Crystals that contain sulfur and their calculated density, transverse speed of sound and longitudinal speed of sound

Table 1 gives calculated values of density, transverse speed of sound and longitudinal speed of sound for 11 crystals that contain sulfur. The calculations used MACE-MPA-0 and were run in MACE 0.3.16.

\begin{tabular}{lrrr}
\hline
crystal & density (g/cm³) & transverse speed of sound (km/s) & longitudinal speed of sound (km/s) \\
\hline
In4Te2SeS (Pm) & 5.5 & 1.303 & 2.27 \\
Cd4HgSe2S3 (R3m) & 5.4 & 1.558 & 3.41 \\
ZrWSn2S8 (C2/m) & 4.6 & 2.280 & 3.90 \\
Mg6TeSe4S (P3m1) & 3.1 & 2.290 & 4.65 \\
Ga2Cu2TeS3 (C2) & 4.8 & 2.324 & 4.47 \\
MnCrS2 (Imm2) & 4.4 & 2.480 & 4.26 \\
Mg2SeS (P3m1) & 2.6 & 2.529 & 5.20 \\
BaMgSO (Cmcm) & 4.1 & 2.702 & 4.77 \\
Sc2TeS2 (Immm) & 3.7 & 2.866 & 4.75 \\
MgS2 (C2/m) & 2.4 & 2.998 & 6.24 \\
TiS (I4\_1md) & 4.5 & 4.232 & 7.79 \\
\hline
\end{tabular}

- In most cases, a higher transverse speed of sound goes with a higher longitudinal speed of sound.
- MnCrS2 runs against this tendency when compared with Mg6TeSe4S. Its transverse speed of sound is higher, with 2.480 km/s as opposed to 2.290 km/s. Its longitudinal speed of sound, however, is lower, with 4.26 km/s as opposed to 4.65 km/s.
- Sc2TeS2 likewise breaks the pattern relative to Mg2SeS. It has the higher transverse speed of sound of the two, 2.866 km/s compared with 2.529 km/s. Its longitudinal speed of sound is nonetheless lower, 4.75 km/s compared with 5.20 km/s.
- A mean transverse speed of sound of 1.920 km/s is found for the 4 crystals that contain selenium. The other crystals give a mean of 2.840 km/s.
- TiS shows the highest transverse speed of sound in the table, with 4.232 km/s. In4Te2SeS lies at the other end, with 1.303 km/s.